### Computed effective electron mass and band gap across crystals that contain arsenic

Below you'll find effective electron mass and band gap of 6 crystals that contain arsenic, as calculated with mBJ in VASP. For the structures themselves, a prior relaxation with PBEsol was used. Mean atomic mass in the table comes from the formula, not from the calculations.

| crystal | electron mass (mₑ) | mean atomic mass (u) | band gap (eV) |
|---|---|---|---|
| AlGa3AsP3 (R3m) | 0.37 | 50.50 | 2.24 |
| Al3Ga4As7 (P1) | 0.12 | 63.16 | 2.03 |
| Ga3As2P (P3m1) | 0.15 | 65.00 | 1.88 |
| K5SnAs3 (P2_1/c) | 0.39 | 59.89 | 1.81 |
| Mg2AsI (P3m1) | 0.26 | 62.61 | 1.70 |
| Ga3In3Sb3As2P (Pm) | 0.06 | 91.64 | 0.30 |

Of all entries, K5SnAs3 shows the largest effective electron mass, 0.39 mₑ, and Ga3In3Sb3As2P the smallest, 0.06 mₑ. Mostly, the crystals with a larger effective electron mass show a lower mean atomic mass. Against the tendency, Ga3As2P and Al3Ga4As7 stand the other way round in mean atomic mass: Ga3As2P has the larger effective electron mass (0.15 mₑ vs. 0.12 mₑ), but a mean atomic mass of 65.00 u, which is higher than 63.16 u.